Here we compare 13 crystals of space group P2_1/c in terms of their band gaps. The values were computed with r2SCAN+D3(BJ), using GPAW. Unlike the other columns, the mean atomic mass is not calculated but read off from the formula.

```
crystal   band gap (eV)  mean atomic mass (u)
ZnH6C2              4.7                    11
GeBr4               3.4                    78
TeH3CCl3            3.3                    31
InI3                2.6                   124
P2S3                2.5                    32
As2S3               2.1                    49
S3Cl2               2.0                    33
Se3Cl2              1.8                    62
Te3Cl2              1.5                    91
Se                  1.5                    79
SbTeI               1.1                   125
AuTeI               1.1                   150
CuTe2I              0.9                   111
```

The band gap spans a range from 0.9 eV for CuTe2I to 4.7 eV for ZnH6C2. As a rule, crystals with a larger band gap tend to have a lower mean atomic mass, though the tendency is not strict.

One exception is InI3: its band gap of 2.6 eV is larger than that of Se3Cl2 (1.8 eV), but its mean atomic mass, 124 u, is higher than the 62 u of Se3Cl2. Averaged over the 4 crystals that contain iodine, the band gap is 1.4 eV, compared with 2.5 eV for the remaining ones. In the series S3Cl2 2.0 eV, Se3Cl2 1.8 eV, Te3Cl2 1.5 eV, only one element changes, moving down a group of the periodic table, and the band gap falls at every step.